### The maximum atomic spin moment and gap between filled and empty levels of point defects in crystals that contain sulfur

This table brings together 10 point defects in crystals that contain sulfur and their maximum atomic spin moment and gap between filled and empty levels. The numbers come from HSE03 calculations run in VASP. The structures used here come from an earlier relaxation with PBEsol.

| crystal | crystal structure | defect | max. spin moment of an atom (μB) | gap between filled and empty levels (eV) |
|---|---|---|---|---|
| Cd5SeS4 | Cm | Mn-doped, cell of 30 atoms | 4.410 | 1.633 |
| BaFe2S4 | P6_322 | Co-doped, cell of 28 atoms | 3.498 | 1.328 |
| CsCSN | Pnma | 25% B | 0.449 | 1.111 |
| AlGa5Se3S3 | – | Se-on-Ga antisite (next to 1 Al, 2 S and 1 Se), sheet, cell of 36 atoms | 0.154 | 0.488 |
| CaSO4 | Cmcm | 25% Y | 0.698 | 0.335 |
| Al2SeS | – | Al vacancy (next to 1 Al and 3 S), sheet, cell of 35 atoms | 0.081 | 0.272 |
| MoS2 | – | 7.14% Sb, sheet | 0.165 | 0.000 |
| La2SO2 | P-3m1 | La vacancy, cell of 29 atoms | 0.302 | 0.000 |
| Cd3SeS2 | Cm | Cd vacancy (site 5 of 6), cell of 35 atoms | 0.199 | 0.000 |
| Ge4Se3S | – | P-doped, sheet, cell of 32 atoms | 0.077 | 0.000 |

On the whole, crystals with a larger gap between filled and empty levels also have a larger maximum atomic spin moment, though not every pair follows this. The Se-on-Ga antisite in AlGa5Se3S3 goes against this: its gap between filled and empty levels is larger than that of the La vacancy in La2SO2 (0.488 eV against 0.000 eV), yet its maximum atomic spin moment is smaller (0.154 μB against 0.302 μB).